Calculated elastic constant C11, Young's modulus and density for crystals that contain zinc

In this experiment 10 crystals that contain zinc were calculated with PET-OMat-S in UPET, and their elastic constant C11, Young's modulus and density are set out below.

| crystal | C11 (GPa) | Young's modulus (GPa) | density (g/cm³) |
|---|---|---|---|
| ZnCdC2S6 (R-3) | 94.55 | 42.18 | 3.403 |
| Zn5Hg3Te8 (P3m1) | 61.21 | 45.62 | 6.280 |
| ZrZnCu2S4 (I-4) | 90.24 | 55.09 | 4.225 |
| ZnSn3S4 (Pm-3m) | 122.67 | 67.38 | 4.928 |
| ZnS (zinc blende) | 96.96 | 86.64 | 4.004 |
| Mg2ZnCdO4 (P3m1) | 158.40 | 102.51 | 4.500 |
| TiZnNiCu (P4mm) | 143.53 | 103.17 | 7.324 |
| Hf4Zn3 (P6/mmm) | 171.11 | 121.83 | 11.702 |
| Sr2ZnOsO6 (P4/mmm) | 159.07 | 133.31 | 6.700 |
| Mn6ZnAgC2 (P4/mmm) | 207.42 | 164.49 | 7.457 |

No crystal in the table exceeds Mn6ZnAgC2 in Young's modulus (164.49 GPa), and none falls below ZnCdC2S6 (42.18 GPa). Sorting the table by elastic constant C11 shows the Young's modulus increasing for the most part. The tendency fails for ZnCdC2S6 relative to Zn5Hg3Te8: the elastic constant C11 is higher for ZnCdC2S6 (94.55 GPa, as against 61.21 GPa), whereas the Young's modulus is lower (42.18 GPa, as against 45.62 GPa). For the 4 crystals that contain sulfur, the mean Young's modulus comes to 62.82 GPa. The remaining crystals average 111.82 GPa.